## Transverse speed of sound and volume per atom for crystals of space group Pnma

Calculated values of transverse speed of sound and volume per atom for 13 crystals of space group Pnma follow. Method: PET-OMAD-S. Program: UPET 0.3.1.

```
crystal,transverse speed of sound (km/s),volume per atom (Å³)
GaIr,2.07,14.76
ZrO2,2.67,20.92
MoP,3.98,14.17
TiPdSi,3.47,14.46
HfFeSi,2.93,14.14
MgAgN,2.76,12.98
LuPtSi,2.08,17.46
PtSi,2.31,14.87
Sr2Sn,1.83,36.50
IrGe,2.10,15.37
BaH2,1.86,17.66
PbBr2,0.95,29.98
CoB,4.60,7.51
```

- In most cases, the transverse speed of sound is lower where the volume per atom is larger.
- ZrO2 has a larger volume per atom than GaIr (20.92 Å³ against 14.76 Å³). Its transverse speed of sound is nevertheless higher: 2.67 km/s against 2.07 km/s.
- For Sr2Sn the volume per atom is 36.50 Å³, the largest volume per atom listed. For CoB it is 7.51 Å³, the smallest volume per atom listed.